This table shows the band gap, maximum zone-centre phonon frequency without LO shift and mean nearest-neighbour distance of 11 crystals that contain silicon. None of the values is measured: all were calculated in VASP 6.6.1 with BEEF-vdW.

```json
[
  {"crystal": "RuSiO4", "structure": "Cmmm", "band gap (eV)": 0.0, "max. phonon at Γ, no LO shift (cm⁻¹)": 843, "mean nearest-neighbour distance (Å)": 1.83},
  {"crystal": "SiC", "structure": "P3m1", "band gap (eV)": 1.9, "max. phonon at Γ, no LO shift (cm⁻¹)": 914, "mean nearest-neighbour distance (Å)": 1.89},
  {"crystal": "Ca2SiO4", "structure": "I4/mmm", "band gap (eV)": 4.5, "max. phonon at Γ, no LO shift (cm⁻¹)": 683, "mean nearest-neighbour distance (Å)": 1.96},
  {"crystal": "Sr2SiO4", "structure": "I4/mmm", "band gap (eV)": 4.2, "max. phonon at Γ, no LO shift (cm⁻¹)": 583, "mean nearest-neighbour distance (Å)": 2.05},
  {"crystal": "HfSiS4", "structure": "I4_1/amd", "band gap (eV)": 1.7, "max. phonon at Γ, no LO shift (cm⁻¹)": 564, "mean nearest-neighbour distance (Å)": 2.21},
  {"crystal": "Y2Si2S7", "structure": "C2/m", "band gap (eV)": 1.5, "max. phonon at Γ, no LO shift (cm⁻¹)": 513, "mean nearest-neighbour distance (Å)": 2.23},
  {"crystal": "MgBeSi2As4", "structure": "I-4", "band gap (eV)": 1.2, "max. phonon at Γ, no LO shift (cm⁻¹)": 464, "mean nearest-neighbour distance (Å)": 2.38},
  {"crystal": "Y2Si2Se7", "structure": "C2/m", "band gap (eV)": 0.5, "max. phonon at Γ, no LO shift (cm⁻¹)": 405, "mean nearest-neighbour distance (Å)": 2.39},
  {"crystal": "Fe2CoSi", "structure": "F-43m", "band gap (eV)": 0.0, "max. phonon at Γ, no LO shift (cm⁻¹)": 328, "mean nearest-neighbour distance (Å)": 2.43},
  {"crystal": "LaSi2", "structure": "I4_1/amd", "band gap (eV)": 0.0, "max. phonon at Γ, no LO shift (cm⁻¹)": 415, "mean nearest-neighbour distance (Å)": 2.61},
  {"crystal": "SiTe2", "structure": "CdI2 type", "band gap (eV)": 0.0, "max. phonon at Γ, no LO shift (cm⁻¹)": 298, "mean nearest-neighbour distance (Å)": 2.74}
]
```

If we compare the mean nearest-neighbour distance with the maximum zone-centre phonon frequency without LO shift, we see a general tendency for a larger mean nearest-neighbour distance to come with a lower maximum zone-centre phonon frequency without LO shift. SiC and RuSiO4 are one example that goes against this tendency. SiC has the larger mean nearest-neighbour distance (1.89 Å against 1.83 Å), but its maximum zone-centre phonon frequency without LO shift is higher: 914 cm⁻¹ against 843 cm⁻¹.

The mean maximum zone-centre phonon frequency without LO shift is 703 cm⁻¹ for the 3 crystals that contain oxygen, and 488 cm⁻¹ for those that do not. The maximum zone-centre phonon frequency without LO shift of SiC, 914 cm⁻¹, is the highest in the table, while that of SiTe2, 298 cm⁻¹, is the lowest.